## A survey of palladium-doped crystals by calculated maximum atomic spin moment, substitution energy, change in volume per atom and distance to the site's neighbours

For 9 palladium-doped crystals, the maximum atomic spin moment, substitution energy, change in volume per atom and distance to the site's neighbours listed here were calculated with r2SCAN+rVV10, using the unnamed code.

```
crystal  crystal structure                      defect  max. spin moment of an atom (μB)  substitution energy (eV)  change in volume (%)  mean distance to neighbours (Å)
FeNi3           Cu3Au type  Pd-doped, cell of 32 atoms                             3.211                       0.8                   1.1                           2.5297
Fe                     bcc  Pd-doped, cell of 32 atoms                             2.874                      −0.3                   1.1                           2.5340
CaF2              fluorite  Pd-doped, cell of 24 atoms                             1.547                       9.2                  −0.2                           2.3378
ZnO               wurtzite  Pd-doped, cell of 36 atoms                             1.147                       4.5                   1.3                           2.1493
CdS            zinc blende  Pd-doped, cell of 32 atoms                             0.905                       2.7                  −1.1                           2.4112
LiNbO3                 R3c  Pd-doped, cell of 70 atoms                             0.764                       5.4                   1.3                           2.3037
LaAlO3                R-3c  Pd-doped, cell of 40 atoms                             0.648                       8.9                   2.8                           2.0440
Sb2S3                 Pnma  Pd-doped, cell of 40 atoms                             0.341                       1.0                  −0.7                           2.4249
Ta2O5                 Cmmm  Pd-doped, cell of 28 atoms                             0.278                      11.8                  −0.7                           1.9579
```

Across the table, the maximum atomic spin moment is largest for Pd-doped FeNi3 (3.211 μB) and smallest for Pd-doped Ta2O5 (0.278 μB). As a rule, the distance to the site's neighbours tends to be larger where the maximum atomic spin moment is larger. One exception is Pd-doped ZnO: its maximum atomic spin moment is larger than that of Pd-doped Sb2S3 (1.147 μB against 0.341 μB), yet its distance to the site's neighbours, 2.1493 Å, is smaller than that of Pd-doped Sb2S3, 2.4249 Å. The 4 crystals that contain oxygen have a mean maximum atomic spin moment of 0.709 μB, the others one of 1.776 μB.